So far I have finished 11 point defects in crystals that contain antimony. The table shows their outward shift of the neighbours, density of states near the Fermi level, maximum shift of a host atom and defect formation energy, all calculated with PBEsol in the unnamed code.

<table>
<tr><th>crystal</th><th>crystal structure</th><th>defect</th><th>mean outward shift of neighbours (Å)</th><th>DOS within 0.4 eV of the Fermi level (states/eV per atom)</th><th>max. shift of a host atom (Å)</th><th>defect formation energy (eV)</th></tr>
<tr><td>Ni2SbAs</td><td>P-6m2</td><td>Sb vacancy, cell of 31 atoms</td><td>0.003</td><td>0.58</td><td>0.09</td><td>2.1</td></tr>
<tr><td>In2Ni9Sb</td><td>P4/mmm</td><td>In-on-Ni antisite (site 4 of 4), cell of 48 atoms</td><td>0.080</td><td>0.92</td><td>0.19</td><td>0.8</td></tr>
<tr><td>Mg6GaSb</td><td>Pmm2</td><td>Sb vacancy, cell of 31 atoms</td><td>−0.059</td><td>0.43</td><td>0.16</td><td>1.3</td></tr>
<tr><td>MnCuSb</td><td>I-4m2</td><td>Cu-on-Sb antisite, cell of 24 atoms</td><td>−0.051</td><td>0.42</td><td>0.11</td><td>1.4</td></tr>
<tr><td>Y8SbAs3Te4</td><td>R-3m</td><td>Sb-on-As antisite, cell of 32 atoms</td><td>0.121</td><td>0.37</td><td>0.12</td><td>1.0</td></tr>
<tr><td>In4AgSbSe8</td><td>R3m</td><td>Se vacancy (next to 3 In and 1 Sb), cell of 27 atoms</td><td>−0.089</td><td>0.12</td><td>0.72</td><td>1.1</td></tr>
<tr><td>La2CdNiSb4</td><td>P-4m2</td><td>Ni-on-Cd antisite, cell of 32 atoms</td><td>−0.105</td><td>0.56</td><td>0.29</td><td>−0.2</td></tr>
<tr><td>MnCoSb6</td><td>C2/m</td><td>Co-on-Mn antisite, cell of 32 atoms</td><td>−0.046</td><td>0.40</td><td>0.05</td><td>−0.9</td></tr>
<tr><td>AlInSbN</td><td>P3m1</td><td>In-on-Sb antisite, cell of 36 atoms</td><td>0.001</td><td>0.23</td><td>0.13</td><td>0.6</td></tr>
<tr><td>NiSb2</td><td>Pnnm</td><td>Ni vacancy, cell of 23 atoms</td><td>−0.059</td><td>0.45</td><td>0.09</td><td>1.6</td></tr>
<tr><td>CoSbS</td><td>Pmn2_1</td><td>S-on-Co antisite, cell of 24 atoms</td><td>0.213</td><td>0.30</td><td>0.25</td><td>2.6</td></tr>
</table>

Of the crystals in the table, the Se vacancy in In4AgSbSe8 has the largest maximum shift of a host atom (0.72 Å) and the Co-on-Mn antisite in MnCoSb6 the smallest maximum shift of a host atom (0.05 Å). I looked for a trend between density of states near the Fermi level and maximum shift of a host atom but found none that is clear in these data. I split the table: the mean maximum shift of a host atom is 0.35 Å for the 3 crystals that contain indium and 0.14 Å for the remaining ones.